**A table of computed formation energy and density of states near the Fermi level for crystals that contain zirconium**

We report the formation energy and density of states near the Fermi level of 6 crystals that contain zirconium. All values were computed with PBEsol in GPAW 26.7.0.

| crystal | formation energy (eV/atom) | DOS within 0.2 eV of the Fermi level (states/eV per atom) |
|---|---|---|
| ZrNb2 (I4/mmm) | 0.04 | 1.48 |
| Zr3V2N5 (Immm) | −1.53 | 0.56 |
| ZrSeSN2 (I-4m2) | −0.17 | 0.53 |
| ZrSi2Ge3 (I-4m2) | 0.26 | 0.49 |
| Zr2CuAgSi4 (P-4m2) | −0.52 | 0.40 |
| Zr2SnC (P6_3/mmc) | −0.91 | 0.39 |

The table gives no clear link between the formation energy and the density of states near the Fermi level. At 0.26 eV/atom, ZrSi2Ge3 shows the highest formation energy of the set. Zr3V2N5 shows the lowest, with −1.53 eV/atom.